# Formation energy, density, effective electron mass and mean nearest-neighbour distance of crystals that contain germanium

Below are calculated values of formation energy, density, effective electron mass and mean nearest-neighbour distance for 7 crystals that contain germanium. The calculations used revPBE in VASP.

| crystal | formation energy (eV/atom) | density (g/cm³) | electron mass (mₑ) | mean nearest-neighbour distance (Å) |
|---|---|---|---|---|
| GePb2SeS2 (P3m1) | -0.38 | 6.5 | 0.220 | 2.8448 |
| ZrSi3Ge2N8 (R-3m) | -0.40 | 5.1 | 0.230 | 1.9225 |
| Zr2Si3GeN8 (R-3m) | -0.61 | 5.0 | 0.558 | 1.9713 |
| SiGeSn2O8 (P1) | -1.63 | 3.3 | 0.628 | 1.8008 |
| SiGeSn2O8 (P-1) | -1.65 | 6.0 | 0.210 | 1.8863 |
| Sr2ZrGeO6 (Fm-3m) | -2.61 | 5.5 | 0.431 | 2.1324 |
| Sr2HfGeO6 (Fm-3m) | -2.65 | 6.7 | 0.369 | 2.1285 |

Sorting by density roughly sorts by effective electron mass in the opposite direction. The match is not exact. Compare Sr2HfGeO6 with SiGeSn2O8 (P-1). The density of Sr2HfGeO6 is higher, at 6.7 g/cm³ versus 6.0 g/cm³. Its effective electron mass, at 0.369 mₑ versus 0.210 mₑ, is larger all the same. Of all entries, SiGeSn2O8 (P1) shows the largest effective electron mass (0.628 mₑ). The smallest effective electron mass belongs to SiGeSn2O8 (P-1) (0.210 mₑ).